### Table of electron affinity, ionisation energy and minimum direct gap for films with (110) faces

For 18 films with (110) faces, the electron affinity, ionisation energy and minimum direct gap were calculated with HSE06 in VASP and are given in the table. Relaxation of the crystal structures had been carried out with PBEsol in advance.

| crystal | crystal structure | film | electron affinity (eV) | ionisation energy (eV) | minimum direct gap (eV) |
|---|---|---|---|---|---|
| CsI(110) | CsCl type | 12.7 Å | 1.2 | 5.62 | 4.418 |
| K2AgF3(110) | – | 11 Å, Ag at the surface | 3.7 | 7.57 | 4.428 |
| BeTe(110) | zinc blende | 7.9 Å | 3.3 | 5.81 | 3.083 |
| InCuSe2(110) | I-42d | 8.2 Å | 4.1 | 5.67 | 1.579 |
| HfTiO4(110) | I4_1md | 9.4 Å | 4.0 | 8.68 | 4.636 |
| PbS(110) | rock salt | 18.8 Å | 4.0 | 4.48 | 0.515 |
| ZnS(110) | zinc blende | 15.2 Å | 3.2 | 6.75 | 3.603 |
| GaCuTe2(110) | I-42d | 6.4 Å | 4.6 | 5.45 | 1.228 |
| NaBr(110) | rock salt | 10.5 Å | 2.0 | 6.76 | 4.806 |
| CdO(110) | zinc blende | 9.0 Å | 4.9 | 6.55 | 1.611 |
| SrCaPBr(110) | P4/mmm | 9.2 Å | 2.4 | 3.68 | 1.308 |
| InTe(110) | C2/m | 16.6 Å | 4.9 | 5.44 | 0.948 |
| BaS(110) | rock salt | 15.7 Å | 1.8 | 4.38 | 2.596 |
| ZnTe(110) | zinc blende | 4.3 Å | 2.6 | 5.84 | 3.232 |
| AlAs(110) | – | 8 Å, As at the surface | 4.0 | 5.86 | 2.347 |
| TiSiO4(110) | Imm2 | 14.6 Å | 5.2 | 7.12 | 1.962 |
| ScPdSb(110) | half-Heusler | 4.4 Å | 3.3 | 4.13 | 0.874 |
| ScAlN2(110) | P4/mmm | 8.6 Å | 1.7 | 4.25 | 2.518 |

Among the crystals listed, the ionisation energy is highest for HfTiO4(110) at 8.68 eV and lowest for SrCaPBr(110) at 3.68 eV. Crystals with a larger minimum direct gap tend to have a higher ionisation energy as well. An exception is CsI(110): its minimum direct gap is larger than that of TiSiO4(110) (4.418 eV against 1.962 eV), yet its ionisation energy is lower (5.62 eV against 7.12 eV). Averaged over the 3 crystals that contain oxygen, the ionisation energy is 7.45 eV. Over the other crystals it is 5.45 eV.